### Computed density and mean nearest-neighbour distance of crystals that contain calcium

Listed here are 18 crystals that contain calcium with their density and mean nearest-neighbour distance. These are calculated values, obtained with PET-OMat-S in UPET 0.3.1, not measurements. The mean atomic mass is not a result of the calculations. It follows directly from the chemical formula.

```
crystal              density (g/cm³)  mean atomic mass (u)  mean nearest-neighbour distance (Å)
CaLi4MgSi2 (R3m)                1.63                 18.54                                2.646
CaMg (R-3m)                     1.64                 32.19                                3.517
Ca3Si5Ge (R3)                   2.82                 37.03                                2.615
NaCaAsO4 (Pnma)                 3.22                 28.86                                1.909
CaGa2Si2 (P4mm)                 3.23                 47.14                                2.648
CaSiGe (P3m1)                   3.46                 46.93                                2.660
Sr2CaAsBr3 (P4/mmm)             3.70                 75.71                                3.070
Ca3CdF8 (Pm-3m)                 3.81                 32.05                                2.386
CaHgI2F2 (R-3m)                 3.97                 88.74                                2.351
Ca2SnO4 (Imma)                  4.12                 37.55                                2.156
CaTi2GeO6 (Fm-3m)               4.30                 30.44                                2.105
CaZnGeSe3 (P-6)                 4.51                 69.17                                2.690
SrCaZrFeO6 (F-43m)              4.79                 37.08                                2.136
Ca3Ag3AsP2 (P-62c)              5.16                 64.52                                2.788
CaZn2Sb2 (P-3m1)                5.26                 82.87                                2.825
CaSb2 (P2_1/m)                  5.40                 94.53                                3.083
CaFe2As2 (I4/mmm)               6.05                 60.32                                2.486
CaHoPd2 (Heusler)               8.05                104.46                                3.036
```

Of the crystals listed, CaHoPd2 has the highest density, at 8.05 g/cm³, and CaLi4MgSi2 has the lowest density, at 1.63 g/cm³. Broadly, the density follows the mean atomic mass: a higher mean atomic mass mostly goes with a higher density. One exception is CaGa2Si2. Its mean atomic mass is higher than that of CaTi2GeO6 (47.14 u against 30.44 u), yet its density is lower (3.23 g/cm³ against 4.30 g/cm³). The lower density of CaGa2Si2 compared with CaTi2GeO6, despite its heavier atoms, comes from the space each atom occupies: 24.2 Å³ for CaGa2Si2, against 11.8 Å³ for CaTi2GeO6. Sr2CaAsBr3 and SrCaZrFeO6 likewise go against the tendency. Of the two, Sr2CaAsBr3 has the higher mean atomic mass (75.71 u, compared with 37.08 u for SrCaZrFeO6), and still its density of 3.70 g/cm³ is lower than the 4.79 g/cm³ of SrCaZrFeO6. Sr2CaAsBr3 has heavier atoms than SrCaZrFeO6 and is still less dense. The larger volume per atom of Sr2CaAsBr3, 34.0 Å³ compared with 12.9 Å³, accounts for this, since density is mean atomic mass divided by volume per atom. Of the crystals listed, 4 contain silicon. Their mean density is 2.79 g/cm³, while that of the others is 4.57 g/cm³.

The calculations say nothing about whether each of these crystals can actually be made, and some of them exist only on paper.